The table lists band gap, ionisation energy and electron affinity for 13 films that contain aluminium, calculated with HSE06 in VASP 6.6.1. Relaxation of the structures had been done earlier, with PBEsol.

| crystal | crystal structure | film | band gap (eV) | ionisation energy (eV) | electron affinity (eV) |
|---|---|---|---|---|---|
| Al2GaAs3(100) | Imm2 | 4.0 Å | 2.570 | 5.966 | 3.396 |
| AlBN2(11-20) | P3m1 | 8.6 Å | 3.843 | 5.919 | 2.076 |
| BaAl2Te4(100) | I422 | 12.7 Å | 2.560 | 5.895 | 3.336 |
| Al3As2P(100) | I-4m2 | 6.0 Å | 0.897 | 5.882 | 4.985 |
| AlGa4As4P(100) | I-4m2 | 4.0 Å | 2.348 | 5.781 | 3.433 |
| ScAlInN3(001) | – | 10 Å, Al at the surface | 0.975 | 5.461 | 4.487 |
| Al2GaSbAs2(11-20) | P3m1 | 8.3 Å | 1.494 | 5.446 | 3.952 |
| AlSb(110) | zinc blende | 17.4 Å | 1.262 | 5.263 | 4.001 |
| AlIn2Sb2As(11-20) | P3m1 | 8.9 Å | 1.422 | 5.168 | 3.746 |
| AlInBAs3(100) | Imm2 | 3.8 Å | 1.280 | 4.839 | 3.559 |
| AlGa4As5(100) | I-4 | 18.0 Å | 1.346 | 4.743 | 3.397 |
| ScAlN2(010) | Pmmn | 4.4 Å | 2.773 | 4.488 | 1.715 |
| YScAlN3(11-20) | P3m1 | 9.5 Å | 2.012 | 3.747 | 1.734 |

The band gap is largest for AlBN2(11-20) (3.843 eV) and smallest for Al3As2P(100) (0.897 eV). Sorting by band gap roughly reverses the order by electron affinity, with smaller electron affinities mostly among crystals of larger band gap. An exception: Al2GaAs3(100) has a larger band gap than YScAlN3(11-20) (2.570 eV against 2.012 eV), yet its electron affinity is larger (3.396 eV against 1.734 eV).